**Maximum zone-centre phonon frequency without LO shift, density and density of states near the Fermi level across crystals that contain platinum**

Here are maximum zone-centre phonon frequency without LO shift, density and density of states near the Fermi level for 7 crystals that contain platinum. None of these are measured. They were calculated with PBE in the unnamed code. Note on the mass column: it is taken from the formula, not from the calculations.

```
crystal,"max. phonon at Γ, no LO shift (cm⁻¹)",density (g/cm³),DOS within 0.2 eV of the Fermi level (states/eV per atom),mean atomic mass (u)
Ni2Pt2Si3Ge (P4mm),426,10.0,0.3,83
Al2CoPt (P4/mmm),401,9.7,0.3,77
Pd4Pt2Si2Ge (Amm2),380,11.6,0.2,105
Pt2SiGe (Pmc2_1),370,12.6,0.2,123
AlInPt5 (P4/mmm),359,15.9,0.7,160
InPt5As (P4/mmm),224,16.4,0.2,166
SrPtAs (P6_3/mmc),207,8.2,0.6,119
```

Sort the crystals by density. The mean atomic mass then mostly rises along the list. So a higher density tends to go with a higher mean atomic mass. The tendency does not hold for Ni2Pt2Si3Ge and SrPtAs. The density is 10.0 g/cm³ for Ni2Pt2Si3Ge and 8.2 g/cm³ for SrPtAs. The mean atomic mass is 83 u for Ni2Pt2Si3Ge and 119 u for SrPtAs, so lower for Ni2Pt2Si3Ge.

Compare SrPtAs and Ni2Pt2Si3Ge. The atoms of SrPtAs are heavier, but each takes up 24.23 Å³, while in Ni2Pt2Si3Ge each takes up 13.84 Å³. Density equals mean atomic mass over volume per atom. So the larger volume makes SrPtAs the less dense crystal. InPt5As has the highest density, at 16.4 g/cm³. SrPtAs has the lowest, at 8.2 g/cm³.